The following table gives calculated values for 15 crystals of space group Cmm2 that contain sulfur: the density and lattice parameter b, obtained with PET-MAD-S 1.6 in UPET.

```
crystal,density (g/cm³),b (Å)
Mg5Cd3S8,3.14,8.1160
Mg3ZnSe2S2,3.17,8.1364
W2S3O3,4.32,8.8967
Ti2VWS8,4.36,8.2362
MgZn2CdSe2S2,4.36,8.0848
VCu3Se2S2,4.63,7.9268
YScAg2S4,4.81,9.1251
NbCu3Se2S2,4.83,8.0217
Cu3AsSe2S2,5.15,7.6780
Zn3CdTe2S2,5.15,8.3511
ZnCd3Te2S2,5.29,8.6921
TaCu3Se2S2,5.66,8.0326
In8Te6SeS,5.86,11.9859
Zn3Cd3C2S2,5.88,8.0827
TaNbW2S8,6.42,8.3735
```

Comparing the density with the lattice parameter b, no clear pattern appears in these data. With 11.9859 Å, the lattice parameter b of In8Te6SeS is the largest in the table. The lattice parameter b of Cu3AsSe2S2, 7.6780 Å, is the smallest.